This table collects density of states near the Fermi level and substitution energy for 13 cobalt-doped crystals, each calculated with r2SCAN in VASP.

| crystal | crystal structure | defect | DOS within 0.4 eV of the Fermi level (states/eV per atom) | substitution energy (eV) |
|---|---|---|---|---|
| BaIn9Ir2 | P6/mmm | Co-doped, cell of 24 atoms | 0.23 | 1.1 |
| NiPdSi2 | Pmn2_1 | Co-doped, cell of 32 atoms | 0.28 | -0.2 |
| Al3Ni2 | P-3m1 | Co-doped, cell of 45 atoms | 0.28 | 0.5 |
| Al5Ni2 | P6_3/mmc | Co-doped, cell of 28 atoms | 0.33 | 0.1 |
| LiPd2Ge | Heusler | Co-doped, cell of 32 atoms | 0.39 | 0.8 |
| YRh2Si2 | I4/mmm | Co-doped, cell of 25 atoms | 0.42 | 1.2 |
| FeGe2 | I4/mcm | Co-doped, cell of 24 atoms | 0.43 | 0.0 |
| Fe2B | I4/mcm | Co-doped, cell of 24 atoms | 0.48 | 0.0 |
| TiPt3 | Cu3Au type | Co-doped, cell of 32 atoms | 0.55 | 0.8 |
| FeNi | P4/mmm | Co-doped, cell of 32 atoms | 0.60 | 0.0 |
| Ir3Mo | P6_3/mmc | Co-doped, cell of 24 atoms | 0.64 | 0.7 |
| Ti5Ni4P4 | I4/m | Co-doped, cell of 26 atoms | 0.67 | 0.3 |
| PtMo3 | Pm-3n | Co-doped, cell of 32 atoms | 0.96 | 0.8 |

- No clear trend links density of states near the Fermi level to substitution energy in this set.
- Averaged over the 3 crystals that contain iron, the substitution energy is 0.0 eV. The remaining crystals average 0.6 eV.
- Co-doped YRh2Si2 and Co-doped NiPdSi2 mark the two ends of the range in substitution energy, with 1.2 eV and -0.2 eV.

The defects are neutral, and their energies are for atoms exchanged with the pure elements.